**Computed effective hole mass, band gap and mean nearest-neighbour distance of crystals of space group I4/mcm**

We calculated the effective hole mass, band gap and mean nearest-neighbour distance of 6 crystals of space group I4/mcm with PBEsol+D3, using SIESTA, and the results are collected in the table.

| crystal | hole mass (mₑ) | band gap (eV) | mean nearest-neighbour distance (Å) |
|---|---|---|---|
| RbPb2I5 | 0.83 | 1.794 | 3.2607 |
| CsPb2I5 | 0.86 | 1.856 | 3.2768 |
| CsPb2Br5 | 1.25 | 2.891 | 3.0737 |
| K3CdH5 | 1.84 | 3.372 | 2.2077 |
| K3ZnH5 | 1.42 | 3.524 | 2.1036 |
| CsPb2Cl5 | 1.65 | 3.664 | 2.9324 |

On the whole, crystals with a larger band gap have a smaller mean nearest-neighbour distance, though there are exceptions. One exception is CsPb2I5 compared with RbPb2I5. Although the band gap of CsPb2I5 is larger, at 1.856 eV against 1.794 eV, its mean nearest-neighbour distance of 3.2768 Å is larger than the 3.2607 Å of RbPb2I5. With one element exchanged for its heavier group partner each time, the mean nearest-neighbour distance goes up throughout: CsPb2Cl5 2.9324 Å, CsPb2Br5 3.0737 Å, CsPb2I5 3.2768 Å. The largest mean nearest-neighbour distance in the table belongs to CsPb2I5, at 3.2768 Å, and the smallest to K3ZnH5, at 2.1036 Å.